**Results for crystals of three elements: transverse speed of sound and elastic constant C12**

Below are 11 crystals of three elements with their transverse speed of sound and elastic constant C12, each calculated with PET-OMAD-S using UPET.

\begin{tabular}{lrr}
\hline
crystal & transverse speed of sound (km/s) & C12 (GPa) \\
\hline
CdCu2Ag (P4/mmm) & 1.94 & 91.1 \\
ZrSnO3 (cubic perovskite) & 3.45 & 86.1 \\
Al2CdSe4 (I-4) & 2.10 & 22.6 \\
LaB2C2 (P4/mbm) & 4.46 & 162.9 \\
CaTl2Sn (P4/mmm) & 1.34 & 38.2 \\
GaMo6As (Pm-3) & 3.50 & 127.0 \\
Mo2SbAs (P-6m2) & 3.03 & 94.5 \\
CaRu2P2 (I4/mmm) & 3.53 & 101.1 \\
YGa2N3 (P-3m1) & 3.36 & 139.8 \\
Al4Sb3As (I-42m) & 2.72 & 40.5 \\
ZnGa2Se4 (I-4) & 2.26 & 27.4 \\
\hline
\end{tabular}

As a rule, the elastic constant C12 is higher where the transverse speed of sound is higher, with some exceptions. One exception involves ZrSnO3 and Mo2SbAs. The transverse speed of sound of ZrSnO3 (3.45 km/s) exceeds that of Mo2SbAs (3.03 km/s), while its elastic constant C12 (86.1 GPa) is lower than that of Mo2SbAs (94.5 GPa). Likewise, Al2CdSe4 has a higher transverse speed of sound than CaTl2Sn (2.10 km/s against 1.34 km/s) and still a lower elastic constant C12 (22.6 GPa against 38.2 GPa). No crystal here exceeds LaB2C2 in elastic constant C12 (162.9 GPa), and none falls below Al2CdSe4 (22.6 GPa).